**Band gap, ionisation energy and electron affinity of films with (11-20) faces that contain antimony**

We calculated the band gap, ionisation energy and electron affinity of 15 films with (11-20) faces that contain antimony with PBE, using CP2K, and list them in the table. The geometries were taken from an earlier relaxation with PBEsol, a method different from the one used here.

| crystal | crystal structure | film | band gap (eV) | ionisation energy (eV) | electron affinity (eV) |
|---|---|---|---|---|---|
| Ga3SbAs2(11-20) | P3m1 | 4.1 Å | 1.304 | 5.05 | 3.8 |
| Al2SbP(11-20) | P3m1 | 8.2 Å | 1.286 | 5.19 | 3.9 |
| Al2GaInSb4(11-20) | R3m | 4.4 Å | 1.250 | 4.98 | 3.7 |
| GaInSbP(11-20) | R3m | 8.5 Å | 0.991 | 4.82 | 3.8 |
| Al5Sb4As(11-20) | R3m | 8.6 Å | 0.754 | 4.96 | 4.2 |
| CdSnSb2(11-20) | R3m | 4.6 Å | 0.737 | 4.91 | 4.2 |
| Ga3Sb2As(11-20) | P3m1 | 8.5 Å | 0.692 | 4.61 | 3.9 |
| La2BiSb(11-20) | R-3m | 4.6 Å | 0.680 | 3.87 | 3.2 |
| Ga4SbAsP2(11-20) | R3m | 10.0 Å | 0.638 | 4.87 | 4.2 |
| AlIn2SbAs2(11-20) | P3m1 | 6.5 Å | 0.409 | 4.98 | 4.6 |
| GaAlSb2(11-20) | P3m1 | 6.5 Å | 0.403 | 4.96 | 4.6 |
| BaTiNi2Sb2(11-20) | R3m | 4.3 Å | 0.366 | 3.42 | 3.1 |
| GaBSb2(11-20) | R3m | 8.0 Å | 0.362 | 4.58 | 4.2 |
| LuScNi2Sb2(11-20) | R3m | 4.3 Å | 0.325 | 3.56 | 3.2 |
| VGe2Sb(11-20) | R3m | 3.6 Å | 0.312 | 4.70 | 4.4 |

Of the crystals in the table, Ga3SbAs2(11-20) has the largest band gap, at 1.304 eV, while VGe2Sb(11-20) has the smallest, at 0.312 eV. Crystals with a higher ionisation energy tend to have a larger band gap as well. AlIn2SbAs2(11-20) and GaInSbP(11-20) provide a counterexample. The ionisation energy of AlIn2SbAs2(11-20) is higher (4.98 eV against 4.82 eV), but the band gap of AlIn2SbAs2(11-20) is smaller (0.409 eV against 0.991 eV). If we separate the 3 crystals that contain phosphorus from the rest, their mean band gap is 0.972 eV, compared with 0.633 eV for the rest. Although the ionisation energy of Al2GaInSb4(11-20) (4.98 eV) is close to that of GaAlSb2(11-20) (4.96 eV), their band gaps differ clearly: 1.250 eV against 0.403 eV.